# Computed density and lattice parameter a for a set of crystals of space group Im-3m that contain silver

For 9 crystals of space group Im-3m that contain silver, the density and lattice parameter a were calculated with PBE, using VASP 6.6.1. The results are given in the table below. The mean atomic mass is taken from the formula of each crystal and was not calculated.

```
crystal  density (g/cm³)  a (Å)  mean atomic mass (u)
AgOs4               15.6  5.694                173.76
Ag                   7.1  5.348                107.87
NbAg4                7.3  6.194                104.88
AgRh4                9.2  5.734                103.90
Ag7B                 9.4  6.467                 95.74
Zr4Ag                6.0  6.400                 94.55
Ag4Cl                6.6  6.183                 93.39
AgSi3                4.7  5.147                 48.03
Al4Ag                3.4  5.951                 43.16
```

In this table, the density and the lattice parameter a show no clear relation to each other. The largest lattice parameter a in the table belongs to Ag7B (6.467 Å), and the smallest belongs to AgSi3 (5.147 Å).